**Calculated degrees of spin polarisation near the Fermi level of crystals of space group P4/mmm**

Calculations with PW91 in SIESTA gave the degrees of spin polarisation near the Fermi level shown here. The table contains 8 crystals of space group P4/mmm. The structures used here come from an earlier relaxation with PBEsol. Unlike the other columns, the mean atomic mass is fixed by the formula.

| crystal | mean atomic mass (u) | degree of spin polarisation (%) |
|---|---|---|
| Mn6ZnGeC2 | 49.17 | 45 |
| BaHfFe2O6 | 52.35 | 58 |
| MnFe3N | 47.30 | 39 |
| Mn2ReSnC | 85.36 | 16 |
| Ba2NbFeO6 | 51.94 | 44 |
| BaZrFe2O6 | 43.62 | 61 |
| Ba2CoMoO6 | 52.55 | 62 |
| BaTiFe2O6 | 39.29 | 16 |

No clear link between the degree of spin polarisation near the Fermi level and the mean atomic mass appears in these data. Consider the series BaTiFe2O6 16 %, BaZrFe2O6 61 %, BaHfFe2O6 58 %. One element moves down its group, but the degree of spin polarisation near the Fermi level shows no steady trend.